### Crystals of space group Pmmm and their effective hole mass, formation energy and minimum direct gap

We calculated the effective hole mass, formation energy and minimum direct gap of 7 crystals of space group Pmmm with PBE. The runs were done in GPAW 26.7.0. The table shows the results. Mean atomic mass is fixed by the formula. It is not an output of the calculations.

```
crystal      hole mass (mₑ)  formation energy (eV/atom)  mean atomic mass (u)  minimum direct gap (eV)
GeSnO4                 1.62                     -1.5456                 42.56                    0.406
ZrGeO4                 2.17                     -2.3979                 37.98                    0.819
Sr2Zr2Se3O3            0.52                     -2.1454                 64.26                    0.825
HfGeO4                 2.08                     -2.4157                 52.52                    0.974
Cs2Pb2I3Cl3            0.16                     -1.3298                116.73                    1.302
TiGeO4                 1.80                     -2.2904                 30.75                    1.303
TiPb3F10               1.55                     -2.5510                 61.39                    2.008
```

The largest value of the effective hole mass is 2.17 mₑ, for ZrGeO4. The smallest is 0.16 mₑ, for Cs2Pb2I3Cl3. The mean atomic mass and the effective hole mass tend to move in opposite directions. A higher mean atomic mass mostly goes with a smaller effective hole mass. Compare ZrGeO4 and TiGeO4. ZrGeO4 has a higher mean atomic mass, 37.98 u against 30.75 u. Yet its effective hole mass is larger, 2.17 mₑ against 1.80 mₑ. Consider TiGeO4 1.80 mₑ, ZrGeO4 2.17 mₑ, HfGeO4 2.08 mₑ. One element goes down a group from each crystal to the next. The effective hole mass does not change in one direction. The 4 crystals that contain germanium have a mean effective hole mass of 1.92 mₑ. The others have a mean of 0.74 mₑ.